### Calculated volume per atom, lattice parameter c and minimum direct gap for crystals of space group P4_12_12

The volume per atom, lattice parameter c and minimum direct gap below were calculated for 6 crystals of space group P4_12_12 with r2SCAN, using the unnamed plane-wave code.

```
crystal  volume per atom (Å³)  c (Å)  minimum direct gap (eV)
TeO2                   15.067  7.703                    3.500
GeO2                   14.718  7.113                    4.199
SiO2                   14.341  6.926                    6.345
LiScO2                 12.853  6.577                    4.866
LiAlO2                 10.390  6.243                    5.498
CO2                     7.493  5.561                    7.705
```

- Crystals with a larger minimum direct gap mostly have a smaller lattice parameter c.
- Compare SiO2 and LiScO2: the minimum direct gap of SiO2 is larger (6.345 eV against 4.866 eV), but its lattice parameter c is larger (6.926 Å against 6.577 Å).
- With one element replaced by the next in its group, the minimum direct gap goes down each time: CO2 7.705 eV, SiO2 6.345 eV, GeO2 4.199 eV.
- The minimum direct gap ranges from 3.500 eV for TeO2 to 7.705 eV for CO2.